Crystals of space group P4mm: mean nearest-neighbour distance, minimum direct gap and density

I calculated the mean nearest-neighbour distance, minimum direct gap and density for 8 crystals of space group P4mm with r2SCAN, using VASP, and put the results in the table below. The mean atomic mass doesn't come out of the calculations at all. It is fixed by the formula.

| crystal | mean nearest-neighbour distance (Å) | mean atomic mass (u) | minimum direct gap (eV) | density (g/cm³) |
|---|---|---|---|---|
| ScGa2InN4 | 2.069 | 44.4 | 1.43 | 6.77 |
| MgCdGe2O4 | 2.025 | 43.2 | 1.35 | 4.79 |
| Ba2ZrTiO6 | 2.152 | 51.0 | 2.84 | 6.02 |
| Y3AlIn2N6 | 2.215 | 50.6 | 0.99 | 6.37 |
| SrCaZr2O6 | 2.134 | 40.6 | 4.15 | 4.72 |
| CsNa2CuTe2 | 2.897 | 82.9 | 0.95 | 3.68 |
| WSO6 | 1.598 | 39.0 | 1.71 | 5.37 |
| SrTi2SnO6 | 2.009 | 39.8 | 2.50 | 5.34 |

- There is a general tendency for the mean atomic mass to be higher where the mean nearest-neighbour distance is larger, with some exceptions.
- It doesn't hold for Y3AlIn2N6 and Ba2ZrTiO6. With 2.215 Å against 2.152 Å, Y3AlIn2N6 has the larger mean nearest-neighbour distance of the two, yet its mean atomic mass (50.6 u) is lower than that of Ba2ZrTiO6 (51.0 u).
- The largest mean nearest-neighbour distance here belongs to CsNa2CuTe2, at 2.897 Å. The smallest mean nearest-neighbour distance belongs to WSO6, at 1.598 Å.